This table collects calculated net spin moments per atom for 11 crystals that contain oxygen. The calculations used WC and were carried out in SIESTA 5.4.2. The calculations use geometries relaxed earlier with LDA. The mean atomic mass is not a calculated result but follows directly from the formula.

| crystal | structure | net moment per atom (μB) | mean atomic mass (u) |
|---|---|---|---|
| CrAuC2O6 | R-3 | 0.30 | 37 |
| FeAuC2O6 | R-3 | 0.48 | 37 |
| ZnCdNi4O8 | F-43m | 0.28 | 39 |
| AuRuC2O6 | R-3 | 0.08 | 42 |
| CdNi2O4 | spinel | 0.28 | 42 |
| La2TiVO6 | Fm-3m | 0.16 | 47 |
| La2TiMnO6 | Fm-3m | 0.10 | 48 |
| Hf2TiNbO8 | Pmm2 | 0.07 | 52 |
| Hf2TiTaO8 | Pmm2 | 0.08 | 59 |
| CrPdSeO | Cm | 0.00 | 63 |
| MnPt6O8 | Fm-3m | 0.18 | 90 |

FeAuC2O6 shows the largest net spin moment per atom in the table (0.48 μB). The smallest net spin moment per atom belongs to CrPdSeO (0.00 μB). Crystals with a higher mean atomic mass tend to have a smaller net spin moment per atom, though not without exception.

One exception is MnPt6O8 compared with AuRuC2O6. Its mean atomic mass of 90 u exceeds the 42 u of AuRuC2O6, while its net spin moment per atom of 0.18 μB is larger than the 0.08 μB of AuRuC2O6. Splitting the table, the 3 crystals that contain carbon give a mean net spin moment per atom of 0.29 μB and the others a mean of 0.14 μB.